The 10 crystals that contain zinc in the following table are characterised by their mean nearest-neighbour distance, formation energy and band gap, each value being the result of a calculation with PBEsol in Quantum ESPRESSO.

| crystal | mean nearest-neighbour distance (Å) | formation energy (eV/atom) | band gap (eV) |
|---|---|---|---|
| MgZn3O4 (Cmc2_1) | 1.97 | -1.7762 | 1.29 |
| Zn2NCl (Pna2_1) | 2.03 | -0.5264 | 2.09 |
| La2ZrZnO6 (Fm-3m) | 2.17 | -2.9060 | 1.76 |
| ZrHfZn2O6 (Fm-3m) | 2.19 | -1.9687 | 0.00 |
| ZnSnN2 (R-3m) | 2.22 | 0.1547 | 0.66 |
| Zn5Cd2Se7 (R3m) | 2.46 | -0.6115 | 0.71 |
| ZnAlPt (half-Heusler) | 2.54 | -0.5852 | 0.00 |
| LiZn (Fd-3m) | 2.62 | -0.1961 | 0.00 |
| NbZn (P4/mmm) | 2.79 | -0.0901 | 0.00 |
| YZnAu (I4mm) | 2.88 | -0.5434 | 0.00 |

A tendency can be seen between the two properties, in that a larger mean nearest-neighbour distance usually comes with a smaller band gap. A departure from this tendency is seen for Zn5Cd2Se7 and ZrHfZn2O6. Of the two, Zn5Cd2Se7 has the larger mean nearest-neighbour distance, 2.46 Å compared with 2.19 Å, whereas its band gap, 0.71 eV, is larger than the 0.00 eV of ZrHfZn2O6. Calculations with PBEsol commonly underestimate band gaps compared with measurement.